### Young's modulus and transverse speed of sound of crystals of three elements

We report the Young's modulus and transverse speed of sound of 11 crystals of three elements, calculated at the MACE-MPA-0 level with MACE.

```
crystal           Young's modulus (GPa)  transverse speed of sound (km/s)
Ru4Si3Pb (R3)                    188.56                             2.752
MoSiN2 (R-3m)                    315.77                             4.186
Mg4Ta2O9 (P3c1)                  206.69                             3.687
Zr2HO3 (Pn-3m)                   194.93                             3.526
W2MoN3 (I4/mmm)                  248.44                             2.575
VGeS4 (I4_1md)                    69.55                             2.666
ScGaO3 (C2/m)                    177.00                             3.908
La2Br3Cl3 (P-6)                   39.69                             1.889
La2GaCu (P4/mmm)                  53.83                             1.750
GaAlSb2 (P3m1)                    66.03                             2.331
Cu2GeTe3 (Cm)                     36.87                             1.538
```

In this set, the transverse speed of sound spans 1.538 km/s (Cu2GeTe3) to 4.186 km/s (MoSiN2). Crystals with a higher Young's modulus tend to have a higher transverse speed of sound as well.

For W2MoN3 and ScGaO3 the pattern is reversed: W2MoN3 leads in Young's modulus (248.44 GPa against 177.00 GPa), yet its transverse speed of sound is lower (2.575 km/s against 3.908 km/s). The 3 crystals that contain oxygen have a mean transverse speed of sound of 3.707 km/s, compared with 2.461 km/s for the rest.